We used VASP with r2SCAN to calculate the density and volume per atom of 9 crystals that contain tellurium, and the table summarizes what came out. Unlike the other columns, the mean atomic mass comes straight from the chemical formula and was not calculated.

| crystal | mean atomic mass (u) | density (g/cm³) | volume per atom (Å³) |
|---|---|---|---|
| Mg2Cd3Te5 (R3m) | 102 | 4.9 | 34.6 |
| GaAgHg2Te4 (I-42m) | 136 | 6.8 | 33.1 |
| Cd3Hg2Te3Se2 (R3m) | 128 | 6.5 | 32.8 |
| LaScB2Te6 (R-3) | 97 | 5.0 | 32.4 |
| Cd2TeS (Cm) | 96 | 5.3 | 30.0 |
| Sn4Te2SeS (C2/m) | 105 | 6.1 | 28.7 |
| Mg2TeS (Cm) | 52 | 3.1 | 27.6 |
| Ga2GeTe2Se2 (I-4m2) | 89 | 6.0 | 24.7 |
| Ga4TeSeS2 (Cm) | 69 | 4.7 | 24.3 |

Of all the crystals listed, GaAgHg2Te4 has the highest density (6.8 g/cm³) and Mg2TeS the lowest (3.1 g/cm³). The mean atomic mass and the density broadly rise together: a higher mean atomic mass usually comes with a higher density. A counterexample is Mg2Cd3Te5, whose mean atomic mass (102 u) is higher than that of Ga2GeTe2Se2 (89 u) but whose density (4.9 g/cm³) is lower than the value for Ga2GeTe2Se2 (6.0 g/cm³). The volume per atom of Mg2Cd3Te5 is 34.6 Å³, against 24.7 Å³ for Ga2GeTe2Se2. Because density is the mean atomic mass divided by this volume, the extra room makes Mg2Cd3Te5 the less dense crystal even though its atoms are heavier. Averaged over the 4 crystals that contain sulfur, the density is 4.8 g/cm³, whereas the remaining crystals average 5.8 g/cm³.

These calculations do not establish that all the crystals can be made, and some of them exist only on paper.